Table of band gaps for crystals of space group C2/m

The table lists the band gaps of 9 crystals of space group C2/m, calculated with LDA in VASP 6.6.1. Structures were not relaxed with the method used here but earlier, with PBE+D3(BJ). Unlike the other columns, the mean atomic mass is not calculated but taken from the formula.

```
crystal	band gap (eV)	mean atomic mass (u)
NbS2Cl2	1.237	46
NbCl4	0.866	47
TiSn4S10	0.236	56
CaCdBr4	2.778	79
Nb4FeSe8	0.000	81
PtSnSe4	0.000	105
HfPtSe4	0.000	115
VPtTe4	0.000	126
NbBiI8	0.198	132
```

Splitting the table, the 3 crystals that contain platinum give a mean band gap of 0.000 eV and the remaining ones 0.886 eV. In most cases, a crystal with a higher mean atomic mass has a smaller band gap. NbBiI8 goes against this tendency. Its mean atomic mass is higher than that of Nb4FeSe8 (132 u against 81 u), yet its band gap, 0.198 eV, is larger than the 0.000 eV of Nb4FeSe8. Another case to look at is CaCdBr4 compared with NbCl4. Although CaCdBr4 has the higher mean atomic mass of the two, at 79 u against 47 u, its band gap is larger: 2.778 eV for CaCdBr4, 0.866 eV for NbCl4. Compared with measurement, band gaps from LDA are usually too small.